## Computed band gap, ionisation energy and electron affinity for films that contain arsenic

The table lists the band gap, ionisation energy and electron affinity of 14 films that contain arsenic, calculated with HSE06 in VASP. The crystal structures had been relaxed beforehand with r2SCAN.

```
crystal             crystal structure    film  band gap (eV)  ionisation energy (eV)  electron affinity (eV)
PtSbAs(001)                     P2_13  12.4 Å           0.31                    5.10                     4.8
Al2CuAsSe2(100)                 I-4m2   7.9 Å           0.83                    4.98                     4.2
Al2InSbAs2(100)                  Imm2  10.5 Å           1.22                    5.32                     4.1
In5Sb3As2(11-20)                  R3m   9.0 Å           1.32                    5.06                     3.7
GaIn3Sb2As2(010)                   Cm   8.8 Å           1.38                    5.11                     3.7
Ga2BAs3(11-20)                   P3m1   7.7 Å           1.43                    5.40                     4.0
In2AsN(100)                    Pmn2_1   7.8 Å           1.46                    5.58                     4.1
GaIn4As5(11-20)                   R3m   8.5 Å           1.53                    5.31                     3.8
Al4GaSb2As3(11-20)                R3m   8.3 Å           1.54                    5.46                     3.9
GaAs(001)                        Pa-3   6.9 Å           1.96                    5.65                     3.7
In3SbAsP(010)                      Cm   4.4 Å           2.20                    5.48                     3.3
In3As2P(100)                     Imm2   4.3 Å           2.32                    5.60                     3.3
In2AsP(11-20)                     R3m   4.2 Å           2.35                    5.65                     3.3
Al2In3As3P2(11-20)                R3m   4.1 Å           2.53                    5.91                     3.4
```

Crystals with a higher ionisation energy tend to have a larger band gap as well. Compared with GaIn3Sb2As2(010), Al2InSbAs2(100) has a higher ionisation energy (5.32 eV against 5.11 eV) but a smaller band gap (1.22 eV against 1.38 eV), contrary to the trend.

A further exception is Ga2BAs3(11-20), which has a higher ionisation energy than GaIn4As5(11-20) (5.40 eV against 5.31 eV) but a smaller band gap (1.43 eV against 1.53 eV). A mean band gap of 2.35 eV is found for the 4 crystals that contain phosphorus, compared with 1.30 eV for all others. PtSbAs(001) and GaIn3Sb2As2(010) are almost alike in ionisation energy, at 5.10 eV and 5.11 eV, while their values of band gap, 0.31 eV and 1.38 eV, are well apart. The smallest band gap, 0.31 eV, belongs to PtSbAs(001), and the largest, 2.53 eV, to Al2In3As3P2(11-20).